# Computed minimum direct gaps for crystals of four elements

The table lists the minimum direct gaps of 18 crystals of four elements, calculated with rSCAN in VASP 6.6.1. The crystal structures used here had previously been relaxed with PBEsol. No calculation is needed for the mean atomic mass, which follows from the composition given by the formula.

| crystal | structure | minimum direct gap (eV) | mean atomic mass (u) |
|---|---|---|---|
| YScAl2O6 | Fm-3m | 2.1 | 28 |
| GeSnTeS | R3m | 0.3 | 88 |
| ZrTiGe2O6 | Fm-3m | 2.0 | 38 |
| YSc2InN4 | P4/mmm | 0.7 | 44 |
| KLaSn2O6 | P4/mmm | 2.8 | 51 |
| Ba3Nb2PbO9 | P6_3/mmc | 3.2 | 63 |
| ScAlIn2O6 | P-6m2 | 3.1 | 40 |
| TiNbAlO6 | P4_2nm | 2.3 | 29 |
| ScHf2AuO6 | Pmm2 | 2.3 | 69 |
| Sr2HfSnO6 | P4/mmm | 3.8 | 57 |
| HfSnPb3O7 | I4mm | 2.4 | 86 |
| ScIn2BN4 | Cm | 0.9 | 43 |
| MgPbSb4O12 | P-31m | 3.1 | 51 |
| AgBi2S3Br | P2_1/m | 1.6 | 100 |
| HfTiSn2O6 | P4/mmm | 1.4 | 56 |
| Hf2TiSnO8 | Immm | 2.4 | 54 |
| LaYAl2O6 | Fm-3m | 3.6 | 38 |
| Sr2ZrTiO6 | Pmm2 | 3.3 | 41 |

A comparison of the mean atomic mass and minimum direct gap columns reveals no consistent trend. No crystal in the table exceeds the minimum direct gap of Sr2HfSnO6 (3.8 eV), and none falls below that of GeSnTeS (0.3 eV).